### Values of minimum direct gaps in crystals of three elements

For 18 crystals of three elements I have put together the minimum direct gaps below. None of these numbers are measured. They come from HSEsol calculations run in VASP 6.6.1. For the crystal structures, a relaxation with another method, LDA, was done first. Unlike the other columns, the mean atomic mass is simply worked out from the formula and is not a computed result.

```
crystal	minimum direct gap (eV)	mean atomic mass (u)
NaLiO (P6_3/mmc)	5.061	15
ScAlN2 (R3m)	4.399	25
LiNbO3 (R3c)	4.873	30
Ti3SnO8 (C2/m)	3.235	33
Zr3TiO8 (Pmm2)	4.444	37
ScInN2 (C2/m)	2.572	47
Zr3TiS8 (Pmm2)	1.401	48
RbKCl2 (P4/mmm)	6.562	49
CsLiO (P6_3/mmc)	3.160	52
Cs2SnCl6 (Fm-3m)	3.791	66
Al3In2As5 (R3m)	1.492	69
Zn6TeSe5 (R3)	2.354	76
ZnHgSe2 (R3m)	0.762	106
ZnHgSe2 (P-4m2)	0.911	106
HgCdSe2 (P-4m2)	0.617	118
HfHg2Se4 (I-4)	2.273	128
HgZnTe2 (R3m)	0.808	130
Pb4TeSe3 (Imm2)	1.293	149
```

On the whole, the minimum direct gap goes down as the mean atomic mass goes up: where the mean atomic mass is higher, the minimum direct gap is mostly smaller. An example that does not fit is RbKCl2, whose mean atomic mass of 49 u is higher than the 25 u of ScAlN2, while its minimum direct gap, at 6.562 eV, is larger than the 4.399 eV of ScAlN2.

A further case is Cs2SnCl6 compared with ScInN2. Its mean atomic mass is higher, 66 u rather than 47 u, while its minimum direct gap is larger, 3.791 eV rather than 2.572 eV. If you separate out the 5 crystals that contain mercury, their mean minimum direct gap is 1.074 eV, compared with 3.434 eV for the rest. The minimum direct gap is largest for RbKCl2 (6.562 eV) and smallest for HgCdSe2 (0.617 eV).